# Calculated density of states near the Fermi level, net spin moment per atom and surface energy of films with (110) faces

Below are 14 films with (110) faces with their density of states near the Fermi level, net spin moment per atom and surface energy. I computed every value in Quantum ESPRESSO at the LDA level.

```
crystal         crystal structure    film  DOS within 0.2 eV of the Fermi level (states/eV per atom)  net moment per atom (μB)  surface energy (J/m²)
MnFe2Ni(110)               P4/mmm   3.4 Å                                                        1.6                     2.222                  3.537
Co(110)                       fcc   7.4 Å                                                        1.0                     1.655                  3.143
Fe2CoNiB2(110)               Fmm2   5.3 Å                                                        0.9                     0.844                  3.127
MnFe2Si(110)              Heusler   7.7 Å                                                        1.0                     0.513                  2.858
VAlFeCo(110)                F-43m   7.9 Å                                                        0.8                     0.000                  2.653
MnCo2Si(110)              Heusler   3.9 Å                                                        1.0                     1.069                  2.610
TiMnCo2(110)              Heusler   8.0 Å                                                        0.7                     1.001                  2.587
MnRh(110)               CsCl type  12.5 Å                                                        1.1                     1.943                  2.477
FeNi2Pt(110)                 Pmmm   4.1 Å                                                        1.1                     1.173                  2.251
MnGa(110)                  P4/mmm   9.4 Å                                                        0.7                     1.180                  1.893
CoCuAg(110)                  I4mm   5.5 Å                                                        1.3                     0.565                  1.827
MnNi2Sb(110)              Heusler   6.2 Å                                                        0.7                     1.002                  1.395
MnCrGe2(110)              Heusler   6.2 Å                                                        0.9                     0.898                  1.267
MnS(110)                rock salt  10.1 Å                                                        0.8                     1.683                  0.974
```

Across this table, the density of states near the Fermi level shows no clear dependence on the net spin moment per atom. FeNi2Pt(110) and MnGa(110) have nearly the same net spin moment per atom (1.173 μB and 1.180 μB), but clearly different density of states near the Fermi level: 1.1 states/eV per atom against 0.7 states/eV per atom.